Data on crystals of space group I4/mmm that contain palladium: volume per atom, density and formation energy

Listed here are 15 crystals of space group I4/mmm that contain palladium together with their volume per atom, density and formation energy, which were computed with PET-MAD-S 1.6 using UPET.

```
crystal    volume per atom (Å³)  density (g/cm³)  formation energy (eV/atom)
Cu2PdH2                     8.7              9.0                      0.0600
Na2PdH4                    13.0              2.8                     −0.2901
Pd3Mo                      14.8             11.6                     −0.0215
Pd3Pt                      15.0             14.2                     −0.0435
TaPd3                      15.2             13.7                     −0.4737
MgPd3                      15.3              9.3                     −0.4596
NbPd3                      15.3             11.2                     −0.4370
InPd3                      16.0             11.3                     −0.5101
Ti3Pd2                     16.0              7.4                     −0.4385
Rb2AgPdF6                  16.2              5.1                     −2.1518
Ta3Pd2                     16.7             15.0                     −0.2788
CaPd2As2                   18.9              7.1                     −0.7944
Hf2Pd                      19.3             13.3                     −0.5081
SrPd2As2                   19.9              7.5                     −0.8449
BaPd2As2                   21.3              7.8                     −0.8374
```

- Of all the crystals in the table, BaPd2As2 shows the largest volume per atom (21.3 Å³) and Cu2PdH2 the smallest (8.7 Å³).
- In general, a higher formation energy goes along with a smaller volume per atom in this set.
- Ta3Pd2 and TaPd3 go against this: Ta3Pd2 has the higher formation energy of the two (−0.2788 eV/atom against −0.4737 eV/atom), yet its volume per atom is larger (16.7 Å³ against 15.2 Å³).
- Taken separately, the 3 crystals that contain arsenic average 20.0 Å³ in volume per atom, and the rest average 15.1 Å³.